**Crystals that contain oxygen compared by minimum direct gap and effective electron mass**

This table covers 8 crystals that contain oxygen. Its columns hold the minimum direct gap and effective electron mass, which we obtain from LDA calculations in the unnamed plane-wave code. The calculations start from crystal structures that PBE has already relaxed. The formula fixes the mean atomic mass, so no calculation enters it.

| crystal | minimum direct gap (eV) | mean atomic mass (u) | electron mass (mₑ) |
|---|---|---|---|
| Mg2ZnHgO4 (Amm2) | 0.598 | 47 | 0.20 |
| NaNO3 (R-3c) | 3.155 | 17 | 2.30 |
| AgNO3 (R-3c) | 1.810 | 34 | 1.81 |
| Mg2ZnGeO4 (Amm2) | 2.021 | 31 | 0.83 |
| CaSnB2O6 (R-3) | 3.881 | 28 | 0.70 |
| SrSnB2O6 (R-3) | 3.937 | 32 | 0.65 |
| MgSnB2O6 (R-3) | 3.543 | 26 | 0.69 |
| ZnSnO3 (R3c) | 0.984 | 46 | 0.17 |

- Of all entries, SrSnB2O6 shows the largest minimum direct gap (3.937 eV), while Mg2ZnHgO4 shows the smallest minimum direct gap (0.598 eV).
- Crystals with a larger minimum direct gap mostly have a lower mean atomic mass.
- The tendency fails for SrSnB2O6 against NaNO3: the minimum direct gap of SrSnB2O6 is larger (3.937 eV versus 3.155 eV), and still its mean atomic mass is higher (32 u versus 17 u).